Table of mean nearest-neighbour distance and minimum direct gap for crystals of three elements

Listed below are the mean nearest-neighbour distance and minimum direct gap of 8 crystals of three elements, each computed at the PBE level with CP2K 2026.2.

| crystal | mean nearest-neighbour distance (Å) | minimum direct gap (eV) |
|---|---|---|
| AgNO3 (R3m) | 1.5576 | 2.225 |
| Li5TaO5 (C2/m) | 1.9872 | 4.055 |
| YNbO4 (P2_1) | 2.0232 | 3.061 |
| ZnHF (half-Heusler) | 2.1523 | 2.017 |
| NaTaN2 (R-3m) | 2.2109 | 2.048 |
| Al3InAs4 (Amm2) | 2.5066 | 0.934 |
| LiInS2 (Pmmm) | 2.5625 | 0.423 |
| Tl2ICl (P4/mmm) | 3.4429 | 1.921 |

Of the crystals in the table, Li5TaO5 had the largest minimum direct gap (4.055 eV) and LiInS2 the smallest minimum direct gap (0.423 eV). In most cases, a larger minimum direct gap was accompanied by a smaller mean nearest-neighbour distance. Compared with AgNO3, Li5TaO5 had a larger minimum direct gap (4.055 eV against 2.225 eV) but a larger mean nearest-neighbour distance (1.9872 Å against 1.5576 Å), contrary to the trend. For the 3 crystals that contain oxygen, the minimum direct gap averaged 3.114 eV. The other crystals averaged 1.469 eV.